Crystals that contain niobium: volume per atom and formation energy

For 11 crystals that contain niobium, we calculated volume per atom and formation energy with PW91, using SIESTA 5.4.2. The results are given in the following table. Only the mean atomic mass is not a calculated quantity here. It is fixed by the formula.

| crystal | structure | volume per atom (Å³) | mean atomic mass (u) | formation energy (eV/atom) |
|---|---|---|---|---|
| NbWO5 | I4mm | 18.58 | 51 | -2.35 |
| TaNb5 | P2/m | 18.18 | 108 | 0.00 |
| TaNbO5 | Pmc2_1 | 17.36 | 51 | -2.78 |
| NbP | rock salt | 16.47 | 62 | -0.66 |
| NbRu | R-3m | 16.10 | 97 | 0.04 |
| Y4NbBi2SbO14 | C2/m | 14.26 | 55 | -2.62 |
| NbNi3 | Pmmn | 12.37 | 67 | -0.33 |
| TaNbP2O10 | P4mm | 12.25 | 35 | -2.57 |
| TiTaNbCo9 | P4mm | 11.74 | 71 | -0.20 |
| NbN | P-62m | 11.62 | 53 | -1.43 |
| TaNbN2 | P-6 | 11.61 | 75 | -1.45 |

No clear connection between the volume per atom and the mean atomic mass can be seen in these data. The largest volume per atom in the table belongs to NbWO5, at 18.58 Å³, and the smallest to TaNbN2, at 11.61 Å³. NbNi3 and TaNbP2O10 have nearly the same volume per atom (12.37 Å³ and 12.25 Å³), but their mean atomic mass differs clearly: 67 u against 35 u. Calculations of this kind do not show whether all of these crystals can be made, and some of them exist only on paper.